I used Quantum ESPRESSO with PBEsol to calculate the distance to the site's neighbours and substitution energy of the 7 hafnium-doped crystals in this table.

| crystal | crystal structure | defect | mean distance to neighbours (Å) | substitution energy (eV) |
|---|---|---|---|---|
| YScInN3 | Imm2 | Hf-doped, cell of 30 atoms | 2.235 | -0.1 |
| TiC | rock salt | Hf-doped, cell of 32 atoms | 2.207 | 0.3 |
| Zr2CN | P4/mmm | Hf-doped, cell of 32 atoms | 2.282 | -0.1 |
| InRu | CsCl type | Hf-doped, cell of 32 atoms | 2.764 | -2.3 |
| TaNbCr4 | F-43m | Hf-doped, cell of 24 atoms | 2.896 | 0.0 |
| Ti3Pt | Pm-3n | Hf-doped, cell of 32 atoms | 2.935 | 0.3 |
| WMo7 | Im-3m | Hf-doped, cell of 32 atoms | 2.763 | -0.5 |

The substitution energy and the distance to the site's neighbours do not appear to be related in any clear way here. The distance to the site's neighbours ranges from 2.207 Å for Hf-doped TiC to 2.935 Å for Hf-doped Ti3Pt. All defects here are neutral. Energies refer to atoms exchanged with the pure elements.